## Crystals of four elements: formation energy and density of states near the Fermi level

11 crystals of four elements with their formation energy and density of states near the Fermi level, calculated with vdW-DF-cx in SIESTA.

```
crystal	structure	formation energy (eV/atom)	DOS within 0.2 eV of the Fermi level (states/eV per atom)
FeCoPdRh	Pmmm	0.04	1.070
TaVSi2Ge2	C2	-0.29	0.495
TaSi3SnC3	R3m	0.12	0.415
ZrTi3Si3Ge	Pm	-0.80	0.379
NaLiNbO2	P3m1	-1.84	0.349
SrTiNi2As2	R3m	-0.70	0.329
ZrHf3Si3Ge	Pm	-0.85	0.267
PdPt3Si2Ge2	Pm	-0.53	0.255
BaSrNb2O6	Fm-3m	-3.18	0.251
SrCaTa2O6	P4/mmm	-3.10	0.235
RbSr3AsSe2	P4/mmm	-1.44	0.195
```

- Density of states near the Fermi level is highest for FeCoPdRh (1.070 states/eV per atom) and lowest for RbSr3AsSe2 (0.195 states/eV per atom).
- Crystals with a higher density of states near the Fermi level mostly have a higher formation energy.
- Against the trend, NaLiNbO2 has a higher density of states near the Fermi level than PdPt3Si2Ge2, 0.349 states/eV per atom against 0.255 states/eV per atom, while its formation energy of -1.84 eV/atom is lower than the -0.53 eV/atom of PdPt3Si2Ge2.
- The same holds for BaSrNb2O6 against RbSr3AsSe2, where the density of states near the Fermi level is higher for BaSrNb2O6 (0.251 states/eV per atom against 0.195 states/eV per atom) while the formation energy is lower (-3.18 eV/atom against -1.44 eV/atom).

Not all crystals listed here are necessarily possible to make. Some exist only on paper, and calculations like these do not settle the question.